Longitudinal speed of sound, lattice parameter a, elastic constant C33 and shear modulus of crystals of space group P4/mmm that contain antimony

For 13 crystals of space group P4/mmm that contain antimony, the table gives the longitudinal speed of sound, lattice parameter a, elastic constant C33 and shear modulus that PET-OMat-S calculations in UPET yield.

<table>
<tr><th>crystal</th><th>longitudinal speed of sound (km/s)</th><th>a (Å)</th><th>C33 (GPa)</th><th>shear modulus (GPa)</th></tr>
<tr><td>FePd6Sb</td><td>4.5</td><td>3.98</td><td>193</td><td>50.1</td></tr>
<tr><td>Li2InSb</td><td>3.5</td><td>3.46</td><td>54</td><td>18.3</td></tr>
<tr><td>K2NbSbO6</td><td>7.8</td><td>4.05</td><td>345</td><td>109.7</td></tr>
<tr><td>FeRu6Sb</td><td>5.5</td><td>3.83</td><td>299</td><td>99.2</td></tr>
<tr><td>K3Bi2SbO9</td><td>5.5</td><td>4.21</td><td>208</td><td>72.2</td></tr>
<tr><td>NaLaSbI</td><td>3.5</td><td>4.61</td><td>64</td><td>17.6</td></tr>
<tr><td>InNi2Sb</td><td>3.6</td><td>4.52</td><td>125</td><td>11.1</td></tr>
<tr><td>FeNi6Sb</td><td>5.5</td><td>3.65</td><td>232</td><td>74.2</td></tr>
<tr><td>BaPd2Sb2</td><td>3.4</td><td>4.53</td><td>74</td><td>24.9</td></tr>
<tr><td>InPd2Sb</td><td>3.5</td><td>4.76</td><td>115</td><td>13.5</td></tr>
<tr><td>FeCo6Sb</td><td>4.8</td><td>3.65</td><td>175</td><td>71.6</td></tr>
<tr><td>Ba2TaSbO6</td><td>5.3</td><td>4.24</td><td>173</td><td>61.1</td></tr>
<tr><td>GaPb2SbO6</td><td>5.3</td><td>4.00</td><td>220</td><td>78.9</td></tr>
</table>

In most cases, a crystal with a higher longitudinal speed of sound also shows a higher elastic constant C33. Compare Li2InSb with BaPd2Sb2: the longitudinal speed of sound is 3.5 km/s for Li2InSb and 3.4 km/s for BaPd2Sb2, while the elastic constant C33 is 54 GPa and 74 GPa. So the crystal with the higher longitudinal speed of sound here has the lower elastic constant C33. The results do not tell us whether each of these crystals can be made. Some are known only on paper.